Crystals that contain tungsten: density of states near the Fermi level, volume per atom and density

We calculated the density of states near the Fermi level, volume per atom and density of 17 crystals that contain tungsten with LDA, using SIESTA. The table collects the results. The mean atomic mass is not a calculated result. It follows from the formula. LDA tends to give slightly smaller volumes than measured. The densities are then slightly too high.

```
crystal            DOS within 0.2 eV of the Fermi level (states/eV per atom)  mean atomic mass (u)  volume per atom (Å³)  density (g/cm³)
Sr2NbWO6 (P4/m)                                                          0.2                    55                12.400              7.3
WS3 (ReO3 type)                                                          0.6                    70                24.533              4.7
HfWO4 (Cmmm)                                                             0.7                    71                11.555             10.2
HfV2WSi4 (Pm)                                                            0.8                    72                13.976              8.6
WMoC2 (P-3m1)                                                            0.3                    76                10.199             12.4
NbW2CN2 (Cm)                                                             0.3                    83                10.173             13.6
Al4Ni2W3 (C222)                                                          0.7                    86                13.702             10.5
WMo4As4P (Cm)                                                            0.5                    90                15.477              9.6
ZrWN (P3m1)                                                              0.3                    96                13.515             11.8
HfTa2WSi4 (Pm)                                                           0.5                   105                14.927             11.6
In2W2GeP (Amm2)                                                          0.5                   117                18.567             10.4
WMo2 (P-3m1)                                                             0.6                   125                15.255             13.6
NiW2 (fluorite)                                                          1.2                   142                15.177             15.6
W2Ge (P-31m)                                                             0.5                   147                17.975             13.6
TiTa2W (Heusler)                                                         1.4                   148                16.267             15.1
W3Mo (Cu3Au type)                                                        1.2                   162                15.582             17.2
NbW4 (C2/m)                                                              0.4                   166                15.750             17.5
```

Crystals with a higher density mostly have a higher mean atomic mass too. In2W2GeP and NbW2CN2 are one counterexample. The density of NbW2CN2 (13.6 g/cm³) is higher than that of In2W2GeP (10.4 g/cm³), but the mean atomic mass of NbW2CN2 (83 u) is lower than that of In2W2GeP (117 u). Volume per atom: 18.567 Å³ for In2W2GeP, 10.173 Å³ for NbW2CN2. Density is mean atomic mass over this volume, so although the atoms of In2W2GeP are heavier, the larger volume makes it the less dense of the two. The density ranges from 4.7 g/cm³ for WS3 up to 17.5 g/cm³ for NbW4.